### Computed electron affinity, ionisation energy and minimum direct gap of films that contain silicon

Calculated electron affinity, ionisation energy and minimum direct gap of 11 films that contain silicon are collected in the table. All values were obtained with PBEsol in VASP. The geometries entering these calculations had been relaxed with PBE.

| crystal | crystal structure | film | electron affinity (eV) | ionisation energy (eV) | minimum direct gap (eV) |
|---|---|---|---|---|---|
| Si3Ge(001) | P2/m | 13.5 Å, H-capped | 3.794 | 4.4 | 0.60 |
| SiGe(110) | zinc blende | 7.9 Å, H-capped | 3.412 | 4.6 | 1.17 |
| SiGeC(11-20) | P3m1 | 10.0 Å | 4.458 | 4.7 | 0.20 |
| Si5Ge2C(100) | I-4 | 13.2 Å | 4.493 | 4.9 | 0.43 |
| SiC(10-10) | wurtzite | 16.1 Å, H-capped | 2.498 | 4.9 | 2.76 |
| SiGe5(11-20) | P3m1 | 4.0 Å, H-capped | 3.122 | 4.9 | 2.02 |
| MgSiP2(010) | Pna2_1 | 12.1 Å | 3.985 | 5.6 | 1.75 |
| SiGeN2O(010) | Cc | 11.4 Å | 4.324 | 6.6 | 2.36 |
| Si2SnO6(001) | C2/c | 10.2 Å | 5.949 | 7.3 | 1.39 |
| SiGeO4(100) | Cmmm | 6.1 Å | 5.313 | 8.2 | 2.91 |
| SiO2(0001) | P3_121 | 7.3 Å | 4.964 | 8.5 | 3.53 |

- Of the crystals in the table, SiO2(0001) has the largest minimum direct gap (3.53 eV) and SiGeC(11-20) the smallest minimum direct gap (0.20 eV).
- Where the minimum direct gap is larger, the ionisation energy is usually higher too.
- Compared with Si2SnO6(001), SiC(10-10) has a larger minimum direct gap (2.76 eV against 1.39 eV) but a lower ionisation energy (4.9 eV against 7.3 eV), contrary to the trend.
- Crystals that contain oxygen, 4 in number, have a mean minimum direct gap of 2.55 eV, whereas the others have one of 1.28 eV.